Listed below are 16 crystals that contain boron together with their volume per atom and elastic constant C11. Each value is the result of a SevenNet-l3i5 calculation performed in SevenNet.

```
crystal,structure,volume per atom (Å³),C11 (GPa)
Na2AlBSe4,I-4,24.039,69
LiSiBSe4,I-4,22.630,51
AlAg2BSe4,I-4,22.508,80
GaB2SbP2,P3m1,16.408,147
AlB2As3,P3m1,16.396,113
GaBP2,P3m1,15.893,132
Ta6Si2B,P-62m,15.709,333
ZnPd6BBi,P-6,15.270,147
Ta2BP,R-3m,14.151,284
Au2BC2,I4/mmm,14.116,184
BAs,zinc blende,13.998,187
VMnB2O6,R-3,9.706,251
LuB6,Pm-3m,9.667,365
MnCoB2,I-4m2,8.011,351
MnB2,P6/mmm,7.492,462
BN,wurtzite,5.965,801
```

Across the table, the volume per atom tends to decrease as the elastic constant C11 increases, though not in every case. Not every pair follows the trend, however. Ta6Si2B has a higher elastic constant C11 than Au2BC2, with 333 GPa compared with 184 GPa, but its volume per atom of 15.709 Å³ is larger than the 14.116 Å³ of Au2BC2.